Table of density and volume per atom for crystals that contain lithium

Below are SevenNet-l3i5 values of density and volume per atom for 10 crystals that contain lithium, all calculated with SevenNet.

```
crystal             density (g/cm³)  volume per atom (Å³)
LiTlFe2 (P6_3/mmc)             8.88                 15.09
Li2AuSb (F-43m)                7.60                 18.16
BaLiPrTeO6 (F-43m)             6.44                 13.12
Li4NbCu3O8 (C2/m)              4.60                  9.91
LiGaSe2 (Ima2)                 4.05                 24.02
Li16Ta2N8O (R-3)               3.76                  9.83
Li2VSeS (Cmm2)                 3.05                 19.17
NaSr2LiH6 (Fm-3m)              2.83                 12.38
LiZnPS4 (I-4)                  2.50                 21.97
NaLiB2C2 (P-3m1)               2.41                  8.67
```

LiGaSe2 has the largest volume per atom (24.02 Å³) and NaLiB2C2 the smallest volume per atom (8.67 Å³). No clear trend connects volume per atom with density in this set. Dividing the mean atomic mass, in u, by the volume per atom, in Å³, and multiplying by 1.6605 yields the density in g/cm³.